Below you will find outward shift of the neighbours and defect formation energy of 6 point defects in crystals that contain copper. The numbers come from PBE+D3(BJ) calculations run in VASP 6.6.1.

```
crystal     crystal structure                               defect  mean outward shift of neighbours (Å)  defect formation energy (eV)
CuTe                     Pmmn         Cu vacancy, cell of 31 atoms                                 −0.09                         0.367
CuSn3O4                  P4mm         Cu vacancy, cell of 31 atoms                                  0.05                         0.579
CuSnO2                   P4mm  Cu-on-Sn antisite, cell of 32 atoms                                 −0.05                         1.956
CuC2S2N2                  P-1         Cu vacancy, cell of 27 atoms                                  0.25                         2.111
Sr2CuBr2O2             I4/mmm         Br vacancy, cell of 34 atoms                                  0.06                         2.533
CuBiSCl2                 Cmcm          S vacancy, cell of 29 atoms                                  0.48                         2.828
```

In most cases a larger outward shift of the neighbours goes along with a higher defect formation energy. The Cu vacancy in CuSn3O4 goes against this: its outward shift of the neighbours is larger than that of the Cu-on-Sn antisite in CuSnO2 (0.05 Å against −0.05 Å), yet its defect formation energy is lower (0.579 eV against 1.956 eV). Of all the crystals listed, the S vacancy in CuBiSCl2 has the highest defect formation energy (2.828 eV) and the Cu vacancy in CuTe the lowest (0.367 eV). For the record, the defects carry no charge, and the energies assume atoms are exchanged with the pure elements.